This section reports the defect formation energy and maximum gap near the Fermi level of 8 copper interstitials in crystals that contain selenium. The values were computed at the r2SCAN level using VASP.

```
crystal     crystal structure                             defect  defect formation energy (eV)  max. gap near the Fermi level (eV)
InAgSe2                 I-42d  Cu interstitial, cell of 33 atoms                          1.59                               0.246
In5AgSe4S4              P-42m  Cu interstitial, cell of 29 atoms                          0.57                               0.344
Pb7TeSeS5                 R3m  Cu interstitial, cell of 43 atoms                          1.26                               0.760
Cd4SeS3                  P3m1  Cu interstitial, cell of 33 atoms                          2.08                               0.916
Ga2BiSe4               P4/nnc  Cu interstitial, cell of 29 atoms                          1.69                               1.169
LuTlSe2                  R-3m  Cu interstitial, cell of 29 atoms                          2.09                               1.327
Zn2CdSeS2               I-4m2  Cu interstitial, cell of 31 atoms                          2.65                               1.523
MgSe                rock salt  Cu interstitial, cell of 55 atoms                          2.51                               2.342
```

The defect formation energy ranges from 0.57 eV for the Cu interstitial in In5AgSe4S4 to 2.65 eV for the Cu interstitial in Zn2CdSeS2. In general, the defect formation energy rises with the maximum gap near the Fermi level, though not in every case. The tendency does not hold for the Cu interstitial in In5AgSe4S4 and the Cu interstitial in InAgSe2: the Cu interstitial in In5AgSe4S4 has the larger maximum gap near the Fermi level, 0.344 eV against 0.246 eV, but a lower defect formation energy, 0.57 eV against 1.59 eV. The defects are neutral. Their energies refer to atoms exchanged with the pure elements.